Longitudinal speed of sound and Debye temperature of crystals that contain silicon

Listed are 13 crystals that contain silicon together with their longitudinal speed of sound and Debye temperature. The values were calculated in GPAW with PBEsol.

```
crystal,longitudinal speed of sound (km/s),elastic Debye temperature (K)
TaSi3Ge4 (P-43m),4.604,250.62
Ba2AlGaSi2H2 (Cm),4.953,368.31
SiSn (wurtzite),5.004,321.01
SiSb (rock salt),5.043,343.33
Si2GeO6 (C2),5.080,448.92
SiGe3 (P-4m2),5.627,396.11
HfSiC2 (P3m1),5.884,411.01
SiGe (P-3m1),6.327,448.23
Si9GeSn2 (P31m),6.378,429.71
Ti2SiGeN4O2 (P1),6.684,481.98
ZrHfTiSiO8 (P2),7.135,493.71
Si10GeSn (Pm),7.193,504.20
Si2GeSnO8 (Pm),8.888,795.46
```

A tendency can be seen for the longitudinal speed of sound to be higher in those crystals whose Debye temperature is higher. An exception is Si2GeO6 compared with HfSiC2: its Debye temperature is higher, 448.92 K against 411.01 K, yet its longitudinal speed of sound, 5.080 km/s, is lower than the 5.884 km/s of HfSiC2. Of the crystals listed, 4 contain oxygen. Their Debye temperature averages 555.02 K, while the remaining crystals average 385.84 K.